Calculated electron affinity, band gap and ionisation energy for films that contain hydrogen

For 7 films that contain hydrogen the calculated electron affinity, band gap and ionisation energy are given below. The calculations used SCAN and were run in VASP. The crystal structures had been relaxed with r2SCAN before these calculations.

```
crystal         crystal structure    film  electron affinity (eV)  band gap (eV)  ionisation energy (eV)
YH2Cl(11-20)               P6/mmm  15.2 Å                   3.413            1.4                   4.798
CaH2(010)                    Pnma   8.8 Å                   0.954            3.7                   4.702
K2HBrO(100)                P2_1/m  19.0 Å                   0.714            4.0                   4.687
NaHO(010)                  P2_1/m   5.1 Å                   1.425            3.0                   4.462
SrCaOsH6(110)               F-43m  10.4 Å                   1.805            2.3                   4.088
SrAlSnH(11-20)               P3m1   8.9 Å                   3.483            0.5                   4.000
Cs3HF2(001)                  Immm  19.2 Å                   0.300            2.7                   3.002
```

On the whole, the band gap falls as the electron affinity rises: where the electron affinity is larger, the band gap is mostly smaller. For CaH2(010) and Cs3HF2(001) the order is different: CaH2(010) has the larger electron affinity (0.954 eV versus 0.300 eV), while its band gap (3.7 eV) is larger than that of Cs3HF2(001) (2.7 eV). The largest band gap in the table belongs to K2HBrO(100) (4.0 eV), the smallest to SrAlSnH(11-20) (0.5 eV).